This table lists the formation energy, volume per atom and density of 20 crystals that contain silicon, calculated with SevenNet-l3i5 in SevenNet. Unlike the other columns, the mean atomic mass is simply worked out from each formula.

```
crystal	structure	formation energy (eV/atom)	volume per atom (Å³)	density (g/cm³)	mean atomic mass (u)
Sc2TiSiO7	Cm	-3.224	12.61	3.3	25
Hf3Si3N8	P-6	-1.206	13.79	6.3	52
Hf2Si3GeN8	Cm	-0.838	10.60	7.0	45
CeNi2SiGe	I4mm	-0.746	16.08	7.4	72
TiTaSiC	R3m	-0.741	13.36	8.4	67
Pd4Pt2Si2Ge	Amm2	-0.616	15.03	11.6	105
NiPd2IrSi4	Pm	-0.564	14.28	8.4	72
Ti3Si4Ge2	C222	-0.527	14.76	5.0	45
ZrAgSiAs	P4/nmm	-0.526	17.99	7.0	76
Pt2Si3	P-3m1	-0.453	15.95	9.9	95
PdRu2Si3	P4mm	-0.445	13.81	7.9	65
FeSi	P6/mmm	-0.428	13.21	5.3	42
Ge2SiN4	P2_1/m	-0.426	11.97	4.5	33
Ni7Si2Ge2	P3m1	-0.371	12.02	7.7	56
SiC	P6_3mc	-0.268	10.49	3.2	20
Cd4Si3GeAs4P4	P1	-0.161	23.66	4.5	64
ZrSi4C5	R3m	-0.104	11.67	3.8	26
SiGe7	P-43m	-0.001	23.28	4.8	67
SrSiB12	P4/mmm	0.003	10.34	2.8	18
Si2Ge3Sn	Pmn2_1	0.046	24.21	4.5	65
```

The largest volume per atom in the table belongs to Si2Ge3Sn, at 24.21 Å³, and the smallest volume per atom belongs to SrSiB12, at 10.34 Å³. There is a general tendency here: the volume per atom is mostly larger where the mean atomic mass is higher.

Not every pair fits. The mean atomic mass of Pd4Pt2Si2Ge is higher than that of Si2Ge3Sn (105 u against 65 u), and still the volume per atom of Pd4Pt2Si2Ge is smaller (15.03 Å³ against 24.21 Å³). A further case is NiPd2IrSi4 compared with Cd4Si3GeAs4P4. With 72 u against 64 u, the mean atomic mass of NiPd2IrSi4 is higher, yet its volume per atom is smaller: 14.28 Å³ for NiPd2IrSi4 and 23.66 Å³ for Cd4Si3GeAs4P4.